The table lists transverse speed of sound and Young's modulus for 18 crystals that contain tantalum, calculated with PET-OMat-S in UPET. Mean atomic mass is listed for reference. It is determined by the formula and not by the calculations.

```json
[
  {"crystal": "TaN (wurtzite)", "transverse speed of sound (km/s)": 0.9, "mean atomic mass (u)": 97, "Young's modulus (GPa)": 30.4},
  {"crystal": "Ta2O5 (C2/m)", "transverse speed of sound (km/s)": 2.1, "mean atomic mass (u)": 63, "Young's modulus (GPa)": 68.8},
  {"crystal": "TaFeS2O2 (P2/m)", "transverse speed of sound (km/s)": 2.8, "mean atomic mass (u)": 55, "Young's modulus (GPa)": 126.5},
  {"crystal": "TiTaAlCo (Pmmm)", "transverse speed of sound (km/s)": 2.4, "mean atomic mass (u)": 79, "Young's modulus (GPa)": 134.9},
  {"crystal": "TaFe (CsCl type)", "transverse speed of sound (km/s)": 2.1, "mean atomic mass (u)": 118, "Young's modulus (GPa)": 163.4},
  {"crystal": "Ta2SiN (P4/mmm)", "transverse speed of sound (km/s)": 2.5, "mean atomic mass (u)": 101, "Young's modulus (GPa)": 206.5},
  {"crystal": "LiTaO3 (R3c)", "transverse speed of sound (km/s)": 3.4, "mean atomic mass (u)": 47, "Young's modulus (GPa)": 208.3},
  {"crystal": "TiTaAl9W (Fmm2)", "transverse speed of sound (km/s)": 3.9, "mean atomic mass (u)": 55, "Young's modulus (GPa)": 216.2},
  {"crystal": "HfTa2WSi4 (Pm)", "transverse speed of sound (km/s)": 2.9, "mean atomic mass (u)": 105, "Young's modulus (GPa)": 248.9},
  {"crystal": "TiTa3Nb2C3 (Cm)", "transverse speed of sound (km/s)": 3.0, "mean atomic mass (u)": 90, "Young's modulus (GPa)": 253.2},
  {"crystal": "ScTaRu2 (Heusler)", "transverse speed of sound (km/s)": 3.1, "mean atomic mass (u)": 107, "Young's modulus (GPa)": 265.8},
  {"crystal": "HfTa2Si6 (C222)", "transverse speed of sound (km/s)": 3.6, "mean atomic mass (u)": 79, "Young's modulus (GPa)": 278.6},
  {"crystal": "Ti2TaAlRu4 (P4/mmm)", "transverse speed of sound (km/s)": 3.3, "mean atomic mass (u)": 88, "Young's modulus (GPa)": 283.7},
  {"crystal": "TaW4Mo3 (Cmmm)", "transverse speed of sound (km/s)": 2.8, "mean atomic mass (u)": 151, "Young's modulus (GPa)": 305.2},
  {"crystal": "TaCoRhIr (Pmmm)", "transverse speed of sound (km/s)": 3.2, "mean atomic mass (u)": 134, "Young's modulus (GPa)": 402.0},
  {"crystal": "Ta4VC5 (Immm)", "transverse speed of sound (km/s)": 3.7, "mean atomic mass (u)": 83, "Young's modulus (GPa)": 442.4},
  {"crystal": "TaNb7N8 (P-6m2)", "transverse speed of sound (km/s)": 4.4, "mean atomic mass (u)": 59, "Young's modulus (GPa)": 449.1},
  {"crystal": "TaMoN2 (Pmm2)", "transverse speed of sound (km/s)": 4.0, "mean atomic mass (u)": 76, "Young's modulus (GPa)": 478.8}
]
```

The data show a tendency for a higher Young's modulus to go with a higher transverse speed of sound. The tendency does not hold for TaW4Mo3 compared with LiTaO3. Although the Young's modulus of TaW4Mo3 is higher (305.2 GPa against 208.3 GPa), its transverse speed of sound, 2.8 km/s, is lower than the 3.4 km/s of LiTaO3. The highest transverse speed of sound in the table belongs to TaNb7N8 (4.4 km/s), the lowest to TaN (0.9 km/s).